A computational survey of volume per atom and formation energy in crystals of space group Fd-3m that contain antimony

The following table summarizes calculated volume per atom and formation energy for 13 crystals of space group Fd-3m that contain antimony. The calculations employed PBE as implemented in VASP. Values of the mean atomic mass follow from the formula of each crystal and are not calculation results.

| crystal | mean atomic mass (u) | volume per atom (Å³) | formation energy (eV/atom) |
|---|---|---|---|
| CsSbP2 | 79 | 47.8 | 0.421 |
| KSbP2 | 56 | 47.5 | 0.572 |
| Pb2Sb2O7 | 70 | 14.5 | -1.299 |
| Si3Sb4 | 82 | 26.8 | 0.370 |
| AgSbO3 | 56 | 14.2 | -1.003 |
| Co5SbAs | 70 | 13.3 | 0.111 |
| RbSbP2 | 67 | 47.7 | 0.507 |
| Mn3Pd2BiSb | 101 | 18.6 | 0.058 |
| NaSb | 72 | 28.2 | -0.146 |
| Cd2Sb2O7 | 53 | 13.0 | -1.348 |
| CsSb2Se6 | 94 | 34.9 | -0.180 |
| Ge3Sb4 | 101 | 29.4 | 0.296 |
| NaSbP2 | 52 | 47.2 | 0.828 |

Of all entries, CsSbP2 shows the largest volume per atom, 47.8 Å³, whereas the volume per atom of Cd2Sb2O7, 13.0 Å³, is the smallest. A larger volume per atom is, for the most part, accompanied by a higher formation energy.

This tendency is not without exceptions. Although CsSbP2 has the larger volume per atom (47.8 Å³ against 47.2 Å³ for NaSbP2), its formation energy of 0.421 eV/atom is lower than that of NaSbP2, 0.828 eV/atom. Along NaSbP2 47.2 Å³, KSbP2 47.5 Å³, RbSbP2 47.7 Å³, CsSbP2 47.8 Å³, the volume per atom grows with each step down the group. For the 4 entries that contain phosphorus, the mean volume per atom amounts to 47.5 Å³, as against 21.4 Å³ for the rest.